The bulk modulus and density of 7 crystals of three elements were calculated with PBEsol in VASP 6.6.1 and are listed below.

```
crystal  structure  bulk modulus (GPa)  density (g/cm³)
YPd2Pb     Heusler              111.11           10.835
LiGaAg2    Heusler               83.71            7.973
K2TiO3        Immm               72.06            3.605
Hg3SeS2      I-4m2               56.92            7.734
RbBiS2        R-3m               41.73            5.311
SrIF      P6_3/mmc               41.69            5.087
Ca2LiGa    Heusler               30.67            2.571
```

The density tends to be higher where the bulk modulus is higher. This does not hold for K2TiO3 and RbBiS2. The bulk modulus of K2TiO3, 72.06 GPa, exceeds the 41.73 GPa of RbBiS2, but the density of K2TiO3 is lower: 3.605 g/cm³ against 5.311 g/cm³. Of all entries, YPd2Pb has the highest density and Ca2LiGa the lowest: 10.835 g/cm³ and 2.571 g/cm³.